# Results for point defects in crystals that contain zirconium: maximum atomic spin moment and gap between filled and empty levels

Below are the maximum atomic spin moment and gap between filled and empty levels of 8 point defects in crystals that contain zirconium. None of these values is measured: each was calculated with HSE06, using VASP 6.6.1. Each crystal structure was first relaxed with PBE, and the calculations were then performed on the relaxed structures.

```
crystal    crystal structure                                      defect  max. spin moment of an atom (μB)  gap between filled and empty levels (eV)
Zr2HfSiO8               Cmm2  Zr vacancy (site 2 of 2), cell of 23 atoms                             0.742                                     0.000
ZrV2H2O6                   –          H vacancy, sheet, cell of 32 atoms                             0.931                                     3.438
BaZrO3      cubic perovskite                Ba vacancy, cell of 39 atoms                             0.116                                     0.000
Zr3GeO8                I-42m                                     16.7% V                             0.976                                     2.977
ZrTi3O8                   P1           Li interstitial, cell of 25 atoms                             0.718                                     0.525
Ba2ZrTiO6              Fm-3m                                     8.33% N                             0.549                                     0.913
ZrSiC2                  P3m1                                    16.7% Nb                             0.462                                     0.000
ZrHf3O8                I-42m           Li interstitial, cell of 25 atoms                             0.702                                     1.381
```

On the whole, the maximum atomic spin moment is larger where the gap between filled and empty levels is larger. Compare Ba2ZrTiO6 with 8.33% N with the Zr vacancy in Zr2HfSiO8: Ba2ZrTiO6 with 8.33% N has the larger gap between filled and empty levels (0.913 eV against 0.000 eV) but the smaller maximum atomic spin moment (0.549 μB against 0.742 μB).